Listed below are ionisation energy and minimum direct gap of 9 films with (11-20) faces. All values were calculated with optB88-vdW using CP2K 2026.2. Structures come from an earlier relaxation with PBE.

| crystal | crystal structure | film | ionisation energy (eV) | minimum direct gap (eV) |
|---|---|---|---|---|
| SiGe3(11-20) | P3m1 | 4.0 Å, H-capped | 5.682 | 3.0 |
| Cd2TeSe(11-20) | P3m1 | 4.5 Å | 5.859 | 2.2 |
| AlGaB2N4(11-20) | P3m1 | 5.8 Å | 5.383 | 2.0 |
| Pb2SeS(11-20) | R-3m | 4.3 Å | 4.924 | 1.8 |
| B2PN(11-20) | R3m | 7.3 Å | 5.255 | 1.1 |
| Ge2SnTeSe2(11-20) | P3m1 | 6.2 Å | 5.102 | 1.0 |
| TiSiC2(11-20) | P6_3mc | 6.4 Å | 4.417 | 0.9 |
| Ge4SnC(11-20) | P3m1 | 3.9 Å | 4.674 | 0.6 |
| Al4GaSbAs4(11-20) | R3m | 6.2 Å | 5.154 | 0.3 |

A larger minimum direct gap tends to go with a higher ionisation energy, though not without exceptions. An exception is Pb2SeS(11-20). Its minimum direct gap, 1.8 eV, is larger than that of Al4GaSbAs4(11-20), 0.3 eV, but its ionisation energy, 4.924 eV, is lower than the 5.154 eV of Al4GaSbAs4(11-20). Minimum direct gap ranges from 0.3 eV for Al4GaSbAs4(11-20) to 3.0 eV for SiGe3(11-20).